## Distance to the site's neighbours, change in volume per atom and maximum atomic spin moment for a set of point defects in crystals that contain zinc

I ran PBEsol calculations in VASP 6.6.1 for 17 point defects in crystals that contain zinc, and the table below gives the distance to the site's neighbours, change in volume per atom and maximum atomic spin moment that came out of them.

| crystal | crystal structure | defect | mean distance to neighbours (Å) | change in volume (%) | max. spin moment of an atom (μB) |
|---|---|---|---|---|---|
| MgZnO2 | Cm | Mn-doped, cell of 36 atoms | 2.03 | 0.520 | 4.31 |
| MgZn2O3 | P3m1 | Mn-doped, cell of 36 atoms | 2.02 | 0.568 | 4.27 |
| ZnTe | wurtzite | Mn-doped, cell of 36 atoms | 2.66 | 0.408 | 4.12 |
| MnZn | CsCl type | 25% Ga | 2.54 | -0.819 | 2.58 |
| HfZnCu2S4 | I-4 | Co-doped, cell of 32 atoms | 2.24 | -0.431 | 1.64 |
| MgZn4O5 | R3m | 20% N | 2.02 | 1.690 | 0.60 |
| Mg5ZnO6 | C2/m | 10% Cu | 2.13 | -0.038 | 0.57 |
| ZnHgSeSO8 | Pm | N-doped, cell of 24 atoms | 1.82 | 2.985 | 0.56 |
| Zn3CdO4 | Amm2 | 16.7% Cu | 2.00 | -0.349 | 0.56 |
| ZnS | P6_3mc | 12.5% N | 2.29 | -3.435 | 0.50 |
| MgZn2CdO4 | Pm | 12.5% N | 2.05 | 0.445 | 0.42 |
| TiZnO3 | R3c | 25% Al | 1.93 | -1.641 | 0.41 |
| MgZn3S4 | Pm | As-doped, cell of 32 atoms | 2.47 | 1.208 | 0.28 |
| Zn4SeS3 | Pm | 6.25% In | 2.63 | 2.758 | 0.24 |
| Zn6WTeN8 | Pm | 6.25% C | 2.02 | 0.466 | 0.22 |
| Zn3CdS4 | P-43m | Sb-doped, cell of 32 atoms | 2.68 | 2.059 | 0.18 |
| MgZnSn2O6 | R3 | In-doped, cell of 40 atoms | 2.18 | 0.080 | 0.07 |

As far as this table goes, the change in volume per atom shows no clear dependence on the maximum atomic spin moment. The maximum atomic spin moment ranges from 0.07 μB for In-doped MgZnSn2O6 up to 4.31 μB for Mn-doped MgZnO2.